For 14 crystals that contain selenium I calculated the density and volume per atom with SevenNet-0, using SevenNet 0.13.0, and the following table sets out the results. The column with the mean atomic mass needs no calculation, since the formula already fixes it.

| crystal | structure | density (g/cm³) | volume per atom (Å³) | mean atomic mass (u) |
|---|---|---|---|---|
| ZrSeO | P2_13 | 6.0 | 17.1 | 62.1 |
| Mg6SeS5 | P3m1 | 2.2 | 23.7 | 32.1 |
| InCuSeS | I2_12_12_1 | 5.1 | 23.5 | 72.3 |
| Bi2Sb2Te3Se3 | Pm | 6.5 | 32.9 | 128.1 |
| BaZrAl2Se6 | I-42m | 5.3 | 23.9 | 75.6 |
| Cd2SnTeSe2 | P3m1 | 6.6 | 26.5 | 104.8 |
| GaAgSe2 | I-42d | 5.4 | 25.8 | 83.9 |
| Zn5TeSe4 | I-4m2 | 5.2 | 24.8 | 77.0 |
| Sn4TeSeS2 | P2/m | 5.6 | 27.6 | 93.2 |
| GeSn2Te2Se | P2_1/m | 5.9 | 30.1 | 107.4 |
| GaInAg2Se4 | I-4 | 5.4 | 27.4 | 89.5 |
| Ge3SnTe3Se | Cm | 5.8 | 28.6 | 99.8 |
| Eu2ZnSe3 | I4/mmm | 6.4 | 26.3 | 101.0 |
| NiSe | NiAs type | 7.4 | 15.4 | 68.8 |

Where the mean atomic mass is higher, the volume per atom is mostly larger as well. I would point to Cd2SnTeSe2 and Sn4TeSeS2 as a case that goes against this. Although Cd2SnTeSe2 has the higher mean atomic mass (104.8 u, compared with 93.2 u), its volume per atom (26.5 Å³) is smaller than that of Sn4TeSeS2 (27.6 Å³).